# Calculated mean nearest-neighbour distance and surface energy of films with (001) faces

For 9 films with (001) faces, the mean nearest-neighbour distance and surface energy were calculated with PET-OMat-S using UPET, and the results are collected in the following table.

\begin{tabular}{lrrrr}
\hline
crystal & crystal structure & film & mean nearest-neighbour distance (Å) & surface energy (J/m²) \\
\hline
Al4Co(001) & I4/m & 5.7 Å & 2.54 & 1.09 \\
RhGe(001) & Pnma & 13.0 Å & 2.47 & 1.38 \\
ZrN(001) & rock salt & 13.7 Å & 2.25 & 1.16 \\
TiO2(001) & P4\_2/mnm & 4.4 Å & 1.88 & 1.82 \\
TiAlW(001) & Fmm2 & 14.0 Å & 2.67 & 2.08 \\
ZrHfO4(001) & P2\_1/c & 8.0 Å & 2.02 & 1.36 \\
Fe(001) & fcc & 20.5 Å & 2.44 & 2.58 \\
Ni2Cu3(001) & C2/m & 11.8 Å & 2.46 & 2.40 \\
FeSi(001) & P2\_13 & 11.0 Å & 2.29 & 2.22 \\
\hline
\end{tabular}

The surface energy spans from 1.09 J/m² for Al4Co(001) up to 2.58 J/m² for Fe(001). Within this set, the surface energy and the mean nearest-neighbour distance do not follow each other in any clear way.